Collected below are 10 crystals that contain nickel and their density, density of states near the Fermi level and volume per atom, each value the result of an RPBE calculation in VASP 6.6.1.

```
crystal      structure  density (g/cm³)  DOS within 0.2 eV of the Fermi level (states/eV per atom)  volume per atom (Å³)
NiSi              Pnma             5.78                                                        0.3                 12.47
NiPdRuSi6         P3m1             5.29                                                        0.3                 15.16
Ni2PdPtSi4          Pm             7.85                                                        0.3                 14.04
Ni2SiGe         Pmn2_1             6.82                                                        0.3                 13.28
NiCuSn2           Pnnm             7.94                                                        0.4                 18.80
CoNi2Pt2Si4       P3m1             8.54                                                        0.5                 14.66
Ni2Pt2MoSi4       P3m1             8.50                                                        0.7                 15.54
ScNi5           P6/mmm             7.05                                                        1.0                 13.29
FeNi4Ru3          R-3m             9.85                                                        1.4                 12.51
FeNi2Rh           P3m1             9.15                                                        1.5                 12.53
```

- Where the density is higher, the density of states near the Fermi level is mostly higher too.
- NiCuSn2 and ScNi5 go against this tendency. NiCuSn2 has the higher density (7.94 g/cm³ against 7.05 g/cm³), yet its density of states near the Fermi level is lower than that of ScNi5: 0.4 states/eV per atom compared with 1.0 states/eV per atom.
- For density, the 6 crystals that contain silicon average 7.13 g/cm³, against 8.50 g/cm³ for the others.
- FeNi4Ru3 tops the list for density with 9.85 g/cm³, while NiPdRuSi6 comes last with 5.29 g/cm³.

Calculations of this kind cannot tell whether all of these crystals can actually be made, and some of them exist only on paper.